Values of maximum atomic spin moment, mean nearest-neighbour distance, density and formation energy in a set of crystals of space group P-3m1

All entries in the table come from PBE calculations in VASP 6.6.1 and give the maximum atomic spin moment, mean nearest-neighbour distance, density and formation energy of 14 crystals of space group P-3m1.

| crystal | max. spin moment of an atom (μB) | mean nearest-neighbour distance (Å) | density (g/cm³) | formation energy (eV/atom) |
|---|---|---|---|---|
| Co3Ni2Ag | 1.735 | 2.490 | 9.199 | 0.152 |
| Co5Cu | 1.655 | 2.468 | 8.966 | 0.050 |
| Fe5CoSe6 | 2.404 | 2.488 | 7.103 | -0.089 |
| EuCd2SbAs | 6.604 | 2.906 | 6.832 | -0.555 |
| NbCr2C3 | 1.593 | 2.101 | 6.742 | -0.090 |
| MnZnSe2 | 4.272 | 2.702 | 5.817 | -0.386 |
| MgMn2Te3 | 4.219 | 2.910 | 5.741 | -0.355 |
| GaInFe2O6 | 3.564 | 2.002 | 5.704 | -1.358 |
| Sc5NiN6 | 0.625 | 2.208 | 4.653 | -1.460 |
| Cs2MnCoI6 | 4.253 | 3.089 | 4.629 | -0.886 |
| MnZnS2 | 4.289 | 2.573 | 4.460 | -0.486 |
| Cs2BaTiS4 | 0.624 | 2.979 | 3.967 | -1.151 |
| SrTi2Si2 | 0.696 | 2.719 | 3.310 | -0.204 |
| Al2FeF9 | 4.204 | 1.833 | 2.996 | -3.062 |

The highest density in the table belongs to Co3Ni2Ag (9.199 g/cm³), the lowest density to Al2FeF9 (2.996 g/cm³). Across the table, a higher formation energy and a higher density generally occur together. Exceptions exist. One is SrTi2Si2, whose formation energy of -0.204 eV/atom is higher than the -1.358 eV/atom of GaInFe2O6, while its density of 3.310 g/cm³ is lower than the 5.704 g/cm³ of GaInFe2O6. The 4 crystals that contain cobalt have a mean density of 7.474 g/cm³, the others one of 5.022 g/cm³.